Here we turn to 11 point defects in crystals that contain arsenic, whose change in volume per atom and distance to the site's neighbours were calculated with PBEsol. All calculations were made in VASP 6.6.1, and the table below sets out the results.

```
crystal       crystal structure                                             defect  change in volume (%)  mean distance to neighbours (Å)
GaTlAsP                    Pmm2    25% C, −0.75% biaxial strain in the (001) plane                 -3.50                            2.174
Ga4AsN3                   P-43m                         Si-doped, cell of 32 atoms                 -0.89                            1.918
Al3SbAsP                   P3m1                                           16.7% Si                 -0.43                            2.472
In6SbAs5                   P3m1                                           5.56% Cd                 -0.33                            2.631
Al2SbAs                   F-43m                                           12.5% Si                 -0.18                            2.459
Al3Ga3Sb4As2                 Cm                                             25% Sn                 -0.11                            2.624
In6Sb5As                   P3m1                                             20% Sn                 -0.04                            2.819
AlNi4As3                  P-6m2                         Ge-doped, cell of 32 atoms                  0.01                            2.370
In3Sb2As                   P3m1                         Se-doped, cell of 24 atoms                  1.37                            2.792
AlGaSbAs                   Pmm2                         Sn-doped, cell of 32 atoms                  1.99                            2.742
In3As2P                   I-4m2  16.7% Pb, −1.5% biaxial strain in the (001) plane                  3.01                            2.757
```

Crystals with a larger distance to the site's neighbours tend to have a larger change in volume per atom as well, though the rule is not without exceptions. One departure from the rule is found in In6SbAs5 with 5.56% Cd, whose distance to the site's neighbours of 2.631 Å is larger than the 2.370 Å of Ge-doped AlNi4As3, while its change in volume per atom of -0.33 % is smaller than the 0.01 % of Ge-doped AlNi4As3. Of all the crystals in the table, In6Sb5As with 20% Sn has the largest distance to the site's neighbours, 2.819 Å, and Si-doped Ga4AsN3 the smallest, 1.918 Å.